## Mean nearest-neighbour distance and surface energy of films with (111) faces that contain copper

Using LAMMPS 22 Jul 2025 with EAM, we obtained the mean nearest-neighbour distance and surface energy of 7 films with (111) faces that contain copper, listed below.

| crystal | crystal structure | film | mean nearest-neighbour distance (Å) | surface energy (J/m²) |
|---|---|---|---|---|
| Al2Cu(111) | antifluorite | 16.5 Å | 2.447 | 1.05 |
| Cu(111) | fcc | 16.4 Å | 2.541 | 1.24 |
| CuAu3(111) | Cu3Au type | 4.6 Å | 2.619 | 1.28 |
| Cu3Au(111) | Cu3Au type | 10.9 Å | 2.588 | 1.32 |
| AlCu3(111) | Cu3Au type | 4.3 Å | 2.523 | 1.40 |
| NiCu3(111) | Cu3Au type | 8.2 Å | 2.518 | 1.54 |
| Co3Cu(111) | Cu3Au type | 4.1 Å | 2.473 | 1.85 |

In this set, the surface energy spans 1.05 J/m² (Al2Cu(111)) to 1.85 J/m² (Co3Cu(111)). The surface energy does not follow the mean nearest-neighbour distance in any obvious way here.